For 14 crystals of three elements, the shear modulus, Poisson's ratio, elastic constant C44 and density were calculated with PBEsol using the unnamed plane-wave code, and the results are collected in the table below.

```
crystal                shear modulus (GPa)  Poisson's ratio  C44 (GPa)  density (g/cm³)
PtIrSi (half-Heusler)                97.97            0.333      66.96           15.532
TiIr2Mo5 (P-4m2)                    119.01            0.317      87.62           12.578
TaAl3Ru2 (P4mm)                     109.64            0.262     123.48            8.988
NbMoSi (P-62m)                      121.12            0.278     143.88            7.944
InAgSe2 (R-3m)                       18.96            0.383      12.17            7.296
TaAl6W (P4/mmm)                      90.93            0.242     108.02            7.177
TiAlRu (I4mm)                        79.71            0.302      96.13            6.740
Sn2As2O7 (Fd-3m)                     75.75            0.306      60.93            6.197
Sc2GaAg (P4/mmm)                     38.44            0.314      61.33            5.880
TiNbN2 (R3m)                         64.80            0.370      68.51            5.634
GaIn3As4 (P3m1)                      27.57            0.293      23.06            5.524
Al3As2P (P3m1)                       41.55            0.271      36.55            3.290
KTiS2 (P-3m1)                        37.71            0.247      36.40            3.151
LiAlO2 (P4_12_12)                    49.77            0.278      59.27            2.617
```

The highest elastic constant C44 in the table belongs to NbMoSi, at 143.88 GPa, and the lowest to InAgSe2, at 12.17 GPa. Crystals with a higher elastic constant C44 generally have a higher shear modulus as well, although the trend is not without exceptions. TaAl6W and TiIr2Mo5 go against this tendency. TaAl6W has the higher elastic constant C44 (108.02 GPa against 87.62 GPa), yet its shear modulus is lower (90.93 GPa against 119.01 GPa). TiAlRu and PtIrSi provide a further counter-example. The elastic constant C44 is higher for TiAlRu than for PtIrSi, at 96.13 GPa and 66.96 GPa respectively, whereas the shear modulus of TiAlRu (79.71 GPa) is lower than that of PtIrSi (97.97 GPa). The 3 crystals that contain arsenic have a mean elastic constant C44 of 40.18 GPa, compared with 78.52 GPa for the rest.